The table lists the elastic constant C33 and density of 12 crystals of three elements, calculated with MACE-MPA-0 in MACE. Mean atomic masses were computed from the formula of each crystal and are not results of the calculations.

| crystal | structure | C33 (GPa) | density (g/cm³) | mean atomic mass (u) |
|---|---|---|---|---|
| Hf5CN4 | I4/m | 564.87 | 13.6 | 96 |
| ZrNi6Si6 | P6/mmm | 535.54 | 6.4 | 47 |
| TaNbC | P-3m1 | 462.05 | 11.4 | 95 |
| ZnPt5Si | P4/mmm | 274.78 | 16.5 | 153 |
| CoCuAg | P3m1 | 197.93 | 9.2 | 77 |
| In2Ni3Sn | P-6m2 | 196.39 | 8.3 | 87 |
| Ti3Al2Cu2 | I4mm | 192.80 | 5.2 | 46 |
| Ga2CdO4 | R3m | 191.34 | 6.0 | 45 |
| Ti5Al6Rh | P4/mmm | 168.41 | 4.4 | 42 |
| Zn2AlNi3 | P4/mmm | 140.47 | 7.6 | 56 |
| NaNbO3 | R-3 | 89.80 | 4.0 | 33 |
| CaPbP | P-6m2 | 56.25 | 5.7 | 93 |

With some exceptions, the crystals with a higher elastic constant C33 are also those with a higher density. Compared with CoCuAg, ZrNi6Si6 has a higher elastic constant C33 (535.54 GPa against 197.93 GPa) and nevertheless a lower density (6.4 g/cm³ against 9.2 g/cm³). Of the crystals in the table, Hf5CN4 has the highest elastic constant C33 (564.87 GPa) and CaPbP the lowest elastic constant C33 (56.25 GPa).